Survey of volume per atom and density across crystals of space group Im-3m

Calculations with PBE in VASP give the volume per atom and density of 8 crystals of space group Im-3m. The table collects the results. One column differs in kind. The mean atomic mass follows from the formula and is not a calculated result.

| crystal | volume per atom (Å³) | mean atomic mass (u) | density (g/cm³) |
|---|---|---|---|
| Bi4C | 28.2 | 170 | 9.97 |
| YAs4 | 26.4 | 78 | 4.88 |
| Ta4Cu | 19.7 | 157 | 13.27 |
| La3N | 24.6 | 108 | 7.27 |
| Hf4Cd | 26.6 | 165 | 10.32 |
| Li4Si | 20.2 | 11 | 0.92 |
| Si4Sb | 23.6 | 47 | 3.30 |
| Pb4H | 27.8 | 166 | 9.91 |

On the whole, the mean atomic mass is higher where the volume per atom is larger. This is a tendency, not a law. Compare YAs4 and Ta4Cu. The volume per atom of YAs4 is larger, at 26.4 Å³ against 19.7 Å³. Yet its mean atomic mass is lower: 78 u against 157 u. A similar volume per atom does not imply a similar mean atomic mass. For YAs4 the values are 26.4 Å³ and 78 u. For Hf4Cd they are 26.6 Å³ and 165 u. At the top of the range lies Bi4C, with a volume per atom of 28.2 Å³. At the bottom lies Ta4Cu, with 19.7 Å³.